**Results of a calculation of density of states near the Fermi level, density and mean nearest-neighbour distance for crystals that contain silicon**

We calculated the density of states near the Fermi level, density and mean nearest-neighbour distance of 9 crystals that contain silicon with rev-vdW-DF2 as implemented in CP2K, and the table that follows reports the values obtained. The column giving the mean atomic mass is determined by the formula of each crystal rather than by the calculations.

| crystal | structure | DOS within 0.2 eV of the Fermi level (states/eV per atom) | density (g/cm³) | mean atomic mass (u) | mean nearest-neighbour distance (Å) |
|---|---|---|---|---|---|
| PdPt5SiGe2 | Amm2 | 0.2 | 15.070 | 139.5 | 2.514 |
| FeCoSi4 | R-3m | 0.6 | 4.869 | 37.9 | 2.325 |
| Si5GeC4 | R3m | 0.2 | 3.421 | 26.1 | 1.948 |
| Hf2NbVSi4 | Pmmm | 0.6 | 7.955 | 76.6 | 2.596 |
| NbPdW2Si5 | Cm | 0.4 | 9.017 | 78.6 | 2.595 |
| CdSiP2 | R3m | 0.2 | 3.743 | 50.6 | 2.316 |
| HfCo2Si2 | I4/mmm | 0.5 | 8.861 | 70.5 | 2.359 |
| TiTaVSi3 | Imm2 | 0.7 | 6.292 | 60.7 | 2.488 |
| Si3Ge2SnC2 | Pm | 0.3 | 4.750 | 46.5 | 2.111 |

Crystals with a larger mean nearest-neighbour distance tend to have a higher mean atomic mass as well, although the trend is not strict. An exception to the trend appears when Hf2NbVSi4 is compared with PdPt5SiGe2. The mean nearest-neighbour distance of Hf2NbVSi4, 2.596 Å, is larger than that of PdPt5SiGe2, 2.514 Å, and still its mean atomic mass is lower, 76.6 u against 139.5 u. The mean nearest-neighbour distance spans a range from 1.948 Å for Si5GeC4 up to 2.596 Å for Hf2NbVSi4.